## Net spin moment per atom and density of states near the Fermi level in crystals that contain praseodymium

The values in the following table are the net spin moment per atom and density of states near the Fermi level of 9 crystals that contain praseodymium. I obtained them from PBEsol calculations carried out in VASP 6.6.1. Mean atomic masses are taken from the formula of each crystal. They are not calculated results.

\begin{tabular}{lrrrr}
\hline
crystal & structure & mean atomic mass (u) & net moment per atom (μB) & DOS within 0.2 eV of the Fermi level (states/eV per atom) \\
\hline
Pr2CN2O2 & P-3m1 & 51 & 0.6 & 1.7 \\
PrBC & I4mm & 55 & 0.6 & 2.5 \\
PrNi2Si3 & P6/mmm & 57 & 0.4 & 1.5 \\
PrFeS3 & cubic perovskite & 59 & 0.9 & 2.6 \\
PrO & rock salt & 78 & 1.1 & 3.4 \\
PrBi2ClO4 & P4/mmm & 82 & 0.2 & 1.1 \\
PrBi2IO4 & P4/mmm & 94 & 0.2 & 1.0 \\
PrAl2Au2 & P4/nmm & 118 & 0.5 & 3.0 \\
PrCdAu2 & Heusler & 162 & 0.6 & 2.7 \\
\hline
\end{tabular}

On the whole, the net spin moment per atom is larger where the density of states near the Fermi level is higher. The tendency does not hold for PrAl2Au2 and Pr2CN2O2: with 3.0 states/eV per atom the density of states near the Fermi level of PrAl2Au2 is higher than the 1.7 states/eV per atom of Pr2CN2O2, while the net spin moment per atom of PrAl2Au2, 0.5 μB, is smaller than that of Pr2CN2O2, 0.6 μB.